# Maximum gap near the Fermi level and change in volume per atom of point defects in crystals that contain titanium, as calculated

For 11 point defects in crystals that contain titanium we calculated the maximum gap near the Fermi level and change in volume per atom with r2SCAN in VASP, and the table collects the results.

```
crystal,crystal structure,defect,max. gap near the Fermi level (eV),change in volume (%)
Zr2HfTiO8,I-4,25% Lu,3.64,2.0
HfTi3O8,P2,"Nb-doped, cell of 24 atoms",3.14,1.9
BaTiO3,Amm2,"Gd-doped, cell of 30 atoms",2.52,-2.6
SrTiO3,cubic perovskite,"Sc-doped, cell of 40 atoms",2.41,-1.0
HfTiAl4O10,Amm2,10% N,1.97,0.5
Ti3GeO8,P2/m,6.25% H,1.91,0.6
Ti5SiN8,I-4,"Al-doped, cell of 28 atoms",1.46,-0.9
TiPtSi,half-Heusler,"Au-doped, cell of 24 atoms",1.09,0.7
PbTiO3,P4mm,25% Ga,0.99,1.6
Ti2GaCuO6,R3,"Mn-doped, cell of 40 atoms",0.94,0.7
TiPN3,Amm2,"V-doped, cell of 30 atoms",0.66,-0.6
```

The maximum gap near the Fermi level is largest for Zr2HfTiO8 with 25% Lu (3.64 eV) and smallest for V-doped TiPN3 (0.66 eV). Knowing the maximum gap near the Fermi level of a crystal here doesn't let you guess its change in volume per atom. There is no clear pattern between them.